For 6 sheets that contain tellurium I computed the density of states near the Fermi level and mean nearest-neighbour distance with optB88-vdW in SIESTA. The table gives the results.

```json
[
  {"crystal": "Ni2TeSe", "form": "single layer", "DOS within 0.2 eV of the Fermi level (states/eV per atom)": 1.034, "mean nearest-neighbour distance (Å)": 2.41},
  {"crystal": "Pd2TeSe", "form": "single layer", "DOS within 0.2 eV of the Fermi level (states/eV per atom)": 0.786, "mean nearest-neighbour distance (Å)": 2.59},
  {"crystal": "Cu2TeSe", "form": "single layer", "DOS within 0.2 eV of the Fermi level (states/eV per atom)": 0.558, "mean nearest-neighbour distance (Å)": 2.51},
  {"crystal": "Ti2PTe2", "form": "2 layers", "DOS within 0.2 eV of the Fermi level (states/eV per atom)": 0.461, "mean nearest-neighbour distance (Å)": 2.62},
  {"crystal": "CdSiTe2Se", "form": "2 layers", "DOS within 0.2 eV of the Fermi level (states/eV per atom)": 0.436, "mean nearest-neighbour distance (Å)": 2.82},
  {"crystal": "In2Te3", "form": "2 layers", "DOS within 0.2 eV of the Fermi level (states/eV per atom)": 0.401, "mean nearest-neighbour distance (Å)": 2.98}
]
```

At the top of the range in mean nearest-neighbour distance is In2Te3 with 2.98 Å, at the bottom Ni2TeSe with 2.41 Å. As a tendency, the crystals whose density of states near the Fermi level is higher have a smaller mean nearest-neighbour distance. An exception to this tendency: Pd2TeSe has a density of states near the Fermi level of 0.786 states/eV per atom, above the 0.558 states/eV per atom of Cu2TeSe, but its mean nearest-neighbour distance (2.59 Å) is larger than that of Cu2TeSe (2.51 Å).